### Crystals of space group P4/nmm: calculated linear thermal expansion coefficient at 300 K, elastic constant C12 and transverse speed of sound

The table below summarises the linear thermal expansion coefficient at 300 K, elastic constant C12 and transverse speed of sound of 16 crystals of space group P4/nmm. All values were obtained from PET-OMAD-S calculations performed in UPET.

```
crystal,linear thermal expansion at 300 K (×10⁻⁶/K),C12 (GPa),transverse speed of sound (km/s)
TiSiSe,10.2,94.6,3.791
TaRuN,5.6,274.3,3.326
TiCu,11.1,127.6,3.045
RuWN,5.2,216.5,3.023
HfSiSe,9.6,84.1,2.890
HfGeSe,10.1,89.1,2.615
RbLiS,29.1,8.9,2.412
TiAu,10.2,140.4,2.357
HfSnSe,11.1,95.3,2.265
SrHBr,23.2,20.6,2.226
SrBrF,24.4,27.8,2.158
HfAu,9.4,133.3,1.982
SrAgTeF,19.8,35.1,1.801
BaHI,25.8,20.5,1.732
PbClF,31.7,43.0,1.639
BaAgTeF,25.3,28.7,1.520
```

Of the crystals considered, TaRuN has the highest elastic constant C12, at 274.3 GPa, whereas RbLiS has the lowest, at 8.9 GPa. On the whole, the data show an inverse tendency, with a lower elastic constant C12 mostly found alongside a larger linear thermal expansion coefficient at 300 K. One exception is TiCu relative to HfSiSe. The linear thermal expansion coefficient at 300 K is 11.1 ×10⁻⁶/K for TiCu and 9.6 ×10⁻⁶/K for HfSiSe, but the elastic constant C12 of TiCu, 127.6 GPa, is higher than the 84.1 GPa of HfSiSe. Likewise, PbClF exceeds SrHBr in linear thermal expansion coefficient at 300 K, with a larger value of 31.7 ×10⁻⁶/K against 23.2 ×10⁻⁶/K, whilst its elastic constant C12 of 43.0 GPa is higher than the 20.6 GPa obtained for SrHBr.